This table gives the densities of states near the Fermi level of 11 crystals of space group P-4m2. The values come from PBEsol calculations run in CP2K 2026.2. The crystal structures had been relaxed with PBE before these calculations. The mean atomic mass follows directly from the formula of each crystal. Not every crystal listed here is known to be synthesizable. Some exist only as calculated structures.

```
crystal     DOS within 0.2 eV of the Fermi level (states/eV per atom)  mean atomic mass (u)
V3C2F                                                           0.846                  32.6
Li4Cu2GeSb                                                      0.212                  43.7
ZrTiSe4                                                         0.135                  75.8
KCuWN2                                                          0.591                  62.9
Co2PCl                                                          1.136                  46.1
TiNbO4                                                          0.968                  34.1
ZrNbO4                                                          0.628                  41.4
Fe2PCl                                                          0.811                  44.5
Al3C2F                                                          0.137                  20.7
Ti3C2F                                                          0.831                  31.1
La2CuRuSb4                                                      0.736                 116.2
```

The highest density of states near the Fermi level in the table belongs to Co2PCl, at 1.136 states/eV per atom. The lowest belongs to ZrTiSe4, at 0.135 states/eV per atom. No clear link between the mean atomic mass and the density of states near the Fermi level appears in these data. The mean atomic mass is almost equal for Li4Cu2GeSb (43.7 u) and Fe2PCl (44.5 u). The density of states near the Fermi level is 0.212 states/eV per atom for Li4Cu2GeSb and 0.811 states/eV per atom for Fe2PCl.